The values in the table are computed ones: the volume per atom and density of 13 crystals that contain molybdenum, from PBEsol runs in the unnamed code.

```
crystal	volume per atom (Å³)	density (g/cm³)
WMo2Se9 (P-3m1)	29.1	5.16
TiNbMo2Si8 (Pm)	13.9	5.56
WMoO6 (P4mm)	13.9	5.60
HfNi2MoSi8 (P2/m)	14.7	5.80
MoSi2 (P6/mmm)	13.6	6.17
KEuHfMoO6 (F-43m)	12.8	7.26
RuMoSi2 (Pmm2)	13.7	7.65
WMoSi2Ge2 (I4_1md)	14.1	9.46
HfMo2N3 (Cm)	10.4	10.96
Pd7RhMo (Fmm2)	14.4	12.06
Rh8Mo (I4/mmm)	13.7	12.42
WMo (R-3m)	15.9	14.59
W3Mo (Cu3Au type)	15.9	16.94
```

Knowing the volume per atom of a crystal in this table tells you little about its density. Density is the mean atomic mass per atom divided by the volume per atom. Taking the mass in u and the volume in Å³, the factor 1.6605 gives the value in g/cm³. With nearly equal volume per atom (13.9 Å³ and 13.7 Å³), TiNbMo2Si8 and Rh8Mo still end up with quite different values of the density, 5.56 g/cm³ and 12.42 g/cm³. If we split the table into the 5 crystals that contain tungsten and the rest, the mean volume per atom comes out at 17.8 Å³ and 13.4 Å³ respectively. Sorted from the largest volume per atom to the smallest volume per atom, the list starts with WMo2Se9 at 29.1 Å³ and ends with HfMo2N3 at 10.4 Å³.